# Band gap, electron affinity and ionisation energy of films with (010) faces

In this section we look at 9 films with (010) faces, whose band gap, electron affinity and ionisation energy were calculated with PBE in GPAW 26.7.0 and are given in the table below.

| crystal | crystal structure | film | band gap (eV) | electron affinity (eV) | ionisation energy (eV) |
|---|---|---|---|---|---|
| GeSnSb2Te5(010) | Cm | 6.2 Å | 0.7 | 3.80 | 4.5 |
| Si4GeSn(010) | Imm2 | 8.1 Å, H-capped | 0.9 | 3.62 | 4.5 |
| Sn2Sb2Se5(010) | Cm | 11.8 Å | 0.9 | 3.78 | 4.7 |
| As2Te2S(010) | C2/m | 3.9 Å | 1.0 | 4.18 | 5.2 |
| Al2GaAs3(010) | Imm2 | 12.2 Å | 1.0 | 4.11 | 5.2 |
| HfSnO4(010) | Cmmm | 10.3 Å | 1.3 | 5.68 | 6.9 |
| BiSeCl(010) | Pnma | 4.2 Å | 2.3 | 3.53 | 5.9 |
| La2ScInO6(010) | P2_1/c | 8.6 Å | 2.6 | 2.84 | 5.4 |
| Cs2BrCl(010) | C2/m | 7.7 Å | 3.6 | 1.55 | 5.1 |

The band gap is largest for Cs2BrCl(010), where it reaches 3.6 eV, and smallest for GeSnSb2Te5(010), where it comes to 0.7 eV. We can see a general tendency here: where the band gap is larger, the ionisation energy is mostly higher as well. Looking closely, Cs2BrCl(010) and HfSnO4(010) do not fit the pattern. The band gap is 3.6 eV for Cs2BrCl(010) and 1.3 eV for HfSnO4(010), while the ionisation energy is 5.1 eV for Cs2BrCl(010) and 6.9 eV for HfSnO4(010), so the ionisation energy of Cs2BrCl(010) is lower. Averaging over the 4 crystals that contain tin, we obtain a band gap of 0.9 eV, whereas the rest of the table gives 2.1 eV.